The maximum gap near the Fermi level and maximum atomic spin moment of aluminium-doped crystals that contain nitrogen

The table lists the maximum gap near the Fermi level and maximum atomic spin moment of 10 aluminium-doped crystals that contain nitrogen, calculated with PBE in Quantum ESPRESSO 7.5.

| crystal | crystal structure | defect | max. gap near the Fermi level (eV) | max. spin moment of an atom (μB) |
|---|---|---|---|---|
| SiGeN2O | Cm | Al-doped, cell of 30 atoms | 3.15 | 0.158 |
| Ge3Sn3N8 | C2 | Al-doped, cell of 28 atoms | 0.38 | 0.146 |
| MgHfN2 | I-42d | Al-doped, cell of 32 atoms | 2.56 | 0.131 |
| Sn3N4 | Fd-3m | Al-doped, cell of 28 atoms | 0.39 | 0.098 |
| Ge3N4 | Fd-3m | Al-doped, cell of 28 atoms | 1.91 | 0.080 |
| Mg4Si3SnN8 | C2 | Al-doped, cell of 32 atoms | 2.65 | 0.078 |
| NaYZnN2 | I4mm | Al-doped, cell of 25 atoms | 0.53 | 0.065 |
| Si3N4 | I-43d | Al-doped, cell of 28 atoms | 3.93 | 0.062 |
| Si5GeN8 | I-4 | Al-doped, cell of 28 atoms | 3.12 | 0.062 |
| Mg2SiSnN4 | I-4 | Al-doped, cell of 32 atoms | 2.18 | 0.058 |

The maximum gap near the Fermi level ranges from 0.38 eV for Al-doped Ge3Sn3N8 to 3.93 eV for Al-doped Si3N4. Comparing the maximum atomic spin moment with the maximum gap near the Fermi level, no clear pattern appears in these data. Averaged over the 5 crystals that contain silicon, the maximum gap near the Fermi level comes to 3.01 eV, compared with 1.15 eV for the rest.